## Calculated densities for crystals that contain nitrogen

We calculated the densities of 15 crystals that contain nitrogen with r2SCAN, using VASP 6.6.1, and collect the values below. No calculation was needed for the mean atomic mass, which follows from the formula.

```
crystal     structure  mean atomic mass (u)  density (g/cm³)
TaNb3As2N2       Pmm2                 79.69             9.34
VW3N5              Cm                 74.72            11.89
Ru2N           rutile                 72.05            10.36
In6AsN5          P31m                 69.49             6.67
TaMo3N4          R-3m                 65.60            10.56
CsKY2Cd2N4      I-42m                 63.07             4.41
Cr3InN          Pm-3m                 56.96             8.00
ScIn3N4            Cm                 55.68             6.02
AlIn3PN3         P3m1                 55.55             5.63
Ge4P7N             R3                 43.45             4.35
AlB3Sb2N2        P3m1                 41.37             5.12
YSc2Ga3N6          Cm                 39.34             5.79
NbV3N5             Cm                 35.09             5.91
V6CN5            P2/m                 32.31             6.16
ScB4N5            R3m                 15.82             3.63
```

No crystal in the table exceeds the density of VW3N5, and none falls below that of ScB4N5. As the mean atomic mass grows, the density tends to grow with it, though not in every case. CsKY2Cd2N4 and V6CN5 go against this tendency. CsKY2Cd2N4 has the higher mean atomic mass (63.07 u against 32.31 u), yet its density, 4.41 g/cm³, is lower than that of V6CN5, 6.16 g/cm³. A volume per atom of 23.774 Å³ for CsKY2Cd2N4, against 8.708 Å³ for V6CN5, explains why CsKY2Cd2N4 is the less dense crystal even though its atoms are heavier. Ge4P7N and NbV3N5 do not follow the tendency either. Ge4P7N reaches the higher mean atomic mass of the two (43.45 u against 35.09 u), yet its density (4.35 g/cm³) is lower than that of NbV3N5 (5.91 g/cm³). For Ge4P7N, the heavier atoms are outweighed by the space they fill. Its volume per atom is 16.570 Å³, compared with 9.857 Å³ for NbV3N5, which makes Ge4P7N the less dense of the two. The 3 crystals that contain scandium have a mean density of 5.15 g/cm³, the others one of 7.37 g/cm³.